### Crystals that contain zinc: degree of spin polarisation near the Fermi level, density and mean nearest-neighbour distance

We run VASP with rev-vdW-DF2 on 8 crystals that contain zinc and report their calculated degree of spin polarisation near the Fermi level, density and mean nearest-neighbour distance in the table.

| crystal | degree of spin polarisation (%) | density (g/cm³) | mean nearest-neighbour distance (Å) |
|---|---|---|---|
| Zn3CrTl2Se4 (P-4m2) | 8.1 | 6.834 | 2.7217 |
| MnZnO2 (P4mm) | 16.3 | 5.323 | 1.9823 |
| TiZn2 (cubic Laves) | 21.6 | 6.656 | 2.6511 |
| ZnCu2SnO5 (P3m1) | 29.6 | 5.736 | 1.9657 |
| ZnFePBr (R3m) | 58.0 | 5.500 | 2.4830 |
| ZnFeO2 (P4/mmm) | 59.1 | 6.252 | 2.0113 |
| Ba2ZnOsO6 (Fm-3m) | 84.3 | 7.789 | 2.1484 |
| Zn2CrSe4 (P-42m) | 100.0 | 4.612 | 2.3806 |

Of all entries, Zn2CrSe4 has the highest degree of spin polarisation near the Fermi level, at 100.0 %, and Zn3CrTl2Se4 has the lowest, at 8.1 %. The mean nearest-neighbour distance does not follow the degree of spin polarisation near the Fermi level in any clear way here.